Here 9 films with (001) faces are set out with their surface energy and mean nearest-neighbour distance. None of these figures is measured: each was computed with PET-MAD-S 1.6 in UPET.

| crystal | crystal structure | film | surface energy (J/m²) | mean nearest-neighbour distance (Å) |
|---|---|---|---|---|
| NbC(001) | rock salt | 17.7 Å | 1.41 | 2.1917 |
| Co2MoB4(001) | Immm | 12.4 Å | 2.44 | 1.9198 |
| Zr2Ti3N5(001) | C2/m | 14.6 Å | 2.01 | 2.0917 |
| CdSnO3(001) | Pnma | 5.6 Å | 1.30 | 2.0532 |
| Al9Ir2(001) | P2_1/c | 13.1 Å | 1.83 | 2.4959 |
| Sr2CuO3(001) | Immm | 19.0 Å | 0.64 | 2.1339 |
| In2MoO6(001) | P4_2/mnm | 14.4 Å | 1.44 | 1.9595 |
| FeTe2(001) | Pnnm | 3.9 Å | 0.79 | 2.4026 |
| BiVO4(001) | I4_1/a | 5.9 Å | 0.39 | 1.8100 |

The mean nearest-neighbour distance does not follow the surface energy in any obvious way here. No crystal in the table exceeds the mean nearest-neighbour distance of Al9Ir2(001), which is 2.4959 Å, and none falls below that of BiVO4(001), which is 1.8100 Å.